Band gap and mean nearest-neighbour distance for a set of crystals of space group C2/c

The table below lists the band gap and mean nearest-neighbour distance of 10 crystals of space group C2/c, calculated with PBEsol in VASP.

| crystal | band gap (eV) | mean nearest-neighbour distance (Å) |
|---|---|---|
| BaCaPdO3 | 0.0 | 2.1512 |
| Ni5Ge3 | 0.0 | 2.3594 |
| AlInSe2 | 0.0 | 2.5890 |
| Pd3Ir | 0.0 | 2.6780 |
| NaNiTe2 | 0.0 | 2.6598 |
| YScAlN3 | 0.5 | 2.1349 |
| CeHfO4 | 1.9 | 2.0753 |
| KAlSe2 | 2.6 | 2.6328 |
| ThTi2O6 | 3.2 | 1.9544 |
| CdP2O6 | 4.1 | 1.5973 |

On the whole, the band gap falls as the mean nearest-neighbour distance rises: where the mean nearest-neighbour distance is larger, the band gap is mostly smaller. KAlSe2 and BaCaPdO3 go against this tendency. The mean nearest-neighbour distance is 2.6328 Å for KAlSe2 and 2.1512 Å for BaCaPdO3, so it is larger for KAlSe2, but the band gap of KAlSe2 is larger: 2.6 eV compared with 0.0 eV.

The mean nearest-neighbour distance is practically the same for NaNiTe2 (2.6598 Å) and for KAlSe2 (2.6328 Å). Even so, the band gap of NaNiTe2 is 0.0 eV and that of KAlSe2 is 2.6 eV. The largest mean nearest-neighbour distance in the table belongs to Pd3Ir and the smallest mean nearest-neighbour distance to CdP2O6.